The values below are calculated with PBEsol in VASP and cover the volume per atom and minimum direct gap of 8 crystals of space group P1. Only the mean atomic mass derives from the formula itself, not from the calculations.

| crystal | volume per atom (Å³) | minimum direct gap (eV) | mean atomic mass (u) |
|---|---|---|---|
| AlGaIn2Se6 | 26.9 | 0.77 | 80.0 |
| Al3In5N8 | 13.4 | 0.81 | 47.9 |
| Re2MoSe4 | 20.7 | 1.15 | 112.0 |
| Mg4SiGeSn2N8 | 12.5 | 1.82 | 34.2 |
| ScAlGa4In2O12 | 11.6 | 2.15 | 38.6 |
| La3Y3TaNbO14 | 13.7 | 3.32 | 53.7 |
| ScInSiGeO7 | 12.2 | 3.33 | 33.9 |
| Si3GeSeN4O | 13.1 | 3.60 | 30.8 |

In most cases, the crystal with the higher mean atomic mass has the smaller minimum direct gap. Compared with Mg4SiGeSn2N8, La3Y3TaNbO14 has a higher mean atomic mass (53.7 u against 34.2 u) but a larger minimum direct gap (3.32 eV against 1.82 eV), contrary to the trend. The largest minimum direct gap belongs to Si3GeSeN4O, with 3.60 eV. At the other end, the minimum direct gap of AlGaIn2Se6 is smallest, with 0.77 eV.